## Results for crystals of space group P4/mmm that contain nitrogen: Poisson's ratio, density of states near the Fermi level and elastic constant C44

We calculated the Poisson's ratio, density of states near the Fermi level and elastic constant C44 of 13 crystals of space group P4/mmm that contain nitrogen with r2SCAN, using VASP, and the results are given below.

```
crystal  Poisson's ratio  DOS within 0.2 eV of the Fermi level (states/eV per atom)  C44 (GPa)
Cd3BN3              0.37                                                      0.079         25
TiMoN2              0.33                                                      0.582        104
ZrSiCN              0.21                                                      0.158        105
ZrMoCN              0.25                                                      0.449        120
TiNbN2              0.28                                                      0.466        126
ZrHfN2              0.25                                                      0.305        128
ZrCrN2              0.23                                                      0.326        134
HfCrN2              0.22                                                      0.310        144
ZrNbCN              0.23                                                      0.363        148
HfTiN2              0.24                                                      0.396        150
ZrTaCN              0.24                                                      0.314        155
Zr2CN               0.20                                                      0.236        176
ZrHfCN              0.20                                                      0.218        185
```

The elastic constant C44 ranged from 25 GPa for Cd3BN3 to 185 GPa for ZrHfCN. Where the Poisson's ratio was higher, the elastic constant C44 was usually lower. HfTiN2 and ZrSiCN went against this. HfTiN2 had the higher Poisson's ratio, 0.24 against 0.21, but its elastic constant C44, 150 GPa, was higher than the 105 GPa of ZrSiCN.